For 8 films with (11-20) faces I have computed the work function and density of states near the Fermi level with LDA, using PySCF 2.15.1. The results are collected in the table below. The atomic positions and cell shapes are those obtained by an earlier relaxation with PBE.

```
crystal          crystal structure                     film  work function (eV)  DOS within 0.2 eV of the Fermi level (states/eV per atom)
NbN(11-20)                 WC type                    8.9 Å                 4.4                                                       0.55
SnC(11-20)                    P3m1                    5.4 Å                 4.6                                                       0.45
SnGeSiC(11-20)                P3m1                    5.6 Å                 5.1                                                       0.44
TaN(11-20)                       –  10 Å, Ta at the surface                 4.9                                                       0.43
Ta5W2N7(11-20)                   –   10 Å, W at the surface                 5.2                                                       0.39
CdSnTe2(11-20)                R-3m                    6.7 Å                 4.9                                                       0.37
GeSn2Pb(11-20)                P3m1                    9.2 Å                 4.3                                                       0.37
PdPtBiSb(11-20)               P3m1                    8.5 Å                 4.6                                                       0.36
```

The highest density of states near the Fermi level in the table belongs to NbN(11-20) and the lowest to PdPtBiSb(11-20). I have looked for a pattern linking density of states near the Fermi level and work function in these data and found none that is clear. Averaged over the 3 crystals that contain nitrogen, the density of states near the Fermi level is 0.46 states/eV per atom. For the remaining crystals the mean is 0.40 states/eV per atom.